Calculated density, formation energy and mean nearest-neighbour distance of crystals of space group R3m

The table below lists the density, formation energy and mean nearest-neighbour distance of 13 crystals of space group R3m, calculated with LDA in VASP 6.6.1. Mean atomic mass in the table comes from the chemical formula, not from the calculations.

```
crystal	density (g/cm³)	formation energy (eV/atom)	mean atomic mass (u)	mean nearest-neighbour distance (Å)
Ti2Nb2VN5	7.08	-1.73	40.3	2.0911
MgZn4SeS4	4.12	-0.96	49.3	2.3201
NbSbC2	5.48	0.78	59.7	2.0874
InBAs2	5.73	0.26	68.9	2.2085
Ga4InAs5	5.51	-0.28	76.8	2.4433
MoAsBr	7.21	-0.37	83.6	2.5404
MgGeSb2	4.57	0.05	85.1	2.6507
Mg3BeHg3Se7	5.79	-0.67	88.3	2.4981
NiPtSe2	9.92	-0.25	102.9	2.3499
In2SbAs	5.79	-0.12	106.6	2.6619
Sn3Pb4Se7	7.71	-0.49	124.1	2.9788
CdHgAsI	6.72	-0.24	128.7	2.6433
SnBiSbTe4	7.23	-0.20	137.1	3.0555
```

Of all entries, SnBiSbTe4 has the largest mean nearest-neighbour distance at 3.0555 Å, while NbSbC2 has the smallest at 2.0874 Å. Where mean nearest-neighbour distance is larger, mean atomic mass is usually higher too. Compare MoAsBr with NiPtSe2. The mean nearest-neighbour distance of MoAsBr is larger (2.5404 Å against 2.3499 Å), yet its mean atomic mass (83.6 u) is lower than that of NiPtSe2 (102.9 u). For MgGeSb2 and CdHgAsI, mean nearest-neighbour distance is almost identical at 2.6507 Å and 2.6433 Å, whereas mean atomic mass differs clearly, at 85.1 u and 128.7 u.

Whether every crystal listed here can actually be made is not something these calculations establish. Some of them exist only on paper.